Calculated volume per atom and density for crystals of space group Im-3m

This table gives computed volume per atom and density for 18 crystals of space group Im-3m. The calculations used PBE as implemented in VASP. The mean atomic mass column requires no calculation. The formula alone determines it.

| crystal | mean atomic mass (u) | volume per atom (Å³) | density (g/cm³) |
|---|---|---|---|
| SiO3 | 19.02 | 8.5 | 3.71 |
| RuB4 | 28.86 | 10.5 | 4.54 |
| PdB4 | 29.93 | 10.6 | 4.69 |
| Al4CoNi3 | 42.87 | 12.0 | 5.92 |
| Li5Au3 | 78.20 | 15.3 | 8.48 |
| Si4P | 28.66 | 17.0 | 2.81 |
| GaRe4 | 162.91 | 17.6 | 15.35 |
| W3Si | 144.90 | 17.7 | 13.60 |
| AuPd3 | 129.06 | 18.6 | 11.54 |
| Pr4O | 115.93 | 19.4 | 9.93 |
| Al4As | 36.57 | 21.6 | 2.81 |
| CdS4 | 48.13 | 22.4 | 3.57 |
| Hf4Cd | 165.27 | 26.6 | 10.32 |
| WTe4 | 138.85 | 29.7 | 7.75 |
| Sn4Se | 110.76 | 31.6 | 5.82 |
| NaAl6 | 26.41 | 31.7 | 1.38 |
| La | 138.91 | 40.1 | 5.75 |
| Na6S | 24.29 | 43.4 | 0.93 |

Among these crystals, the volume per atom is largest for Na6S (43.4 Å³). It is smallest for SiO3 (8.5 Å³). We find no clear trend between the volume per atom and the mean atomic mass.

Sn4Se and NaAl6 have nearly the same volume per atom, at 31.6 Å³ and 31.7 Å³. Their mean atomic masses differ clearly, at 110.76 u and 26.41 u. We separate the 3 crystals that contain silicon from the rest. Their mean volume per atom is 14.4 Å³, against 23.4 Å³ for the others.